### Outward shift of the neighbours, maximum gap near the Fermi level and defect formation energy across point defects in crystals that contain zinc

This entry collects the outward shift of the neighbours, maximum gap near the Fermi level and defect formation energy of 6 point defects in crystals that contain zinc. All values come from r2SCAN calculations run in the unnamed code.

| crystal | crystal structure | defect | mean outward shift of neighbours (Å) | max. gap near the Fermi level (eV) | defect formation energy (eV) |
|---|---|---|---|---|---|
| Zn3AlInO6 | R3m | O vacancy (site 3 of 6), cell of 32 atoms | −0.135 | 1.04 | 4.807 |
| ZnAlInSe4 | I-4 | Al vacancy, cell of 34 atoms | −0.089 | 1.40 | 5.476 |
| MgZn5Te3S3 | Pm | Zn-on-Te antisite (site 1 of 3), cell of 24 atoms | −0.081 | 0.21 | 3.437 |
| ZnSiO3 | R-3 | Si-on-Zn antisite, cell of 40 atoms | −0.081 | 3.10 | 3.183 |
| KLaZnH6 | P3m1 | H vacancy (site 2 of 2), cell of 53 atoms | 0.089 | 1.56 | 1.177 |
| Zn2Cd5Se6S | R3m | Cd-on-Zn antisite (site 2 of 2), cell of 42 atoms | 0.154 | 1.13 | 0.000 |

The outward shift of the neighbours ranges from −0.135 Å for the O vacancy in Zn3AlInO6 to 0.154 Å for the Cd-on-Zn antisite in Zn2Cd5Se6S. Sorting the table by outward shift of the neighbours shows the defect formation energy changing in the opposite direction in most cases, if not in all. Compare the Al vacancy in ZnAlInSe4 with the O vacancy in Zn3AlInO6. The former has the larger outward shift of the neighbours, −0.089 Å against −0.135 Å, but its defect formation energy is higher, 5.476 eV against 4.807 eV.